**Calculated mean nearest-neighbour distance and density of crystals that contain nickel**

Here we compare 13 crystals that contain nickel in terms of their mean nearest-neighbour distance and density. The values were computed with PBE, using the unnamed code. The mean atomic mass is included for reference. It comes from the formula, not from the calculations.

| crystal | mean atomic mass (u) | mean nearest-neighbour distance (Å) | density (g/cm³) |
|---|---|---|---|
| NiCu2Pt (C2/m) | 95.22 | 2.56 | 12.5 |
| Al4Ni5Cu7 (P-43m) | 52.89 | 2.48 | 7.3 |
| NiCu2Se3 (P-6m2) | 70.45 | 2.36 | 5.9 |
| AlNi (C2/m) | 42.84 | 2.42 | 5.5 |
| NiMo (P4/mmm) | 77.32 | 2.55 | 9.6 |
| Ni3Ru3P4 (Pmm2) | 60.32 | 2.26 | 7.7 |
| MnFe3CoNi3 (P-4m2) | 57.19 | 2.49 | 8.3 |
| NiPd2Pt5Si8 (Pm) | 91.98 | 2.42 | 10.2 |
| Fe3NiPt (P2/m) | 84.26 | 2.52 | 11.0 |
| CoNiCuRh (C2) | 71.02 | 2.50 | 9.7 |
| CdNi3C (Pm-3m) | 60.10 | 2.09 | 8.7 |
| NiPt7Si7Ge (Pm) | 105.84 | 2.41 | 11.6 |
| AlNi2Cu (P3m1) | 51.98 | 2.45 | 7.4 |

As a rule, crystals with a higher mean atomic mass also tend to have a higher density, though the tendency is not strict. The tendency breaks down for NiCu2Se3 and MnFe3CoNi3: NiCu2Se3 has the higher mean atomic mass of the two (70.45 u against 57.19 u), yet its density (5.9 g/cm³) is lower than that of MnFe3CoNi3 (8.3 g/cm³). The atoms of NiCu2Se3 are heavier than those of MnFe3CoNi3, yet NiCu2Se3 is the less dense crystal. This is because each atom of NiCu2Se3 occupies 19.93 Å³, while in MnFe3CoNi3 it occupies 11.47 Å³. With a mean atomic mass of 70.45 u for NiCu2Se3 and 71.02 u for CoNiCuRh, the two crystals are close in this respect, but their density values of 5.9 g/cm³ and 9.7 g/cm³ are clearly apart.

Not every crystal considered here need be one that can be made. Some exist only on paper, and calculations of this kind cannot settle the question.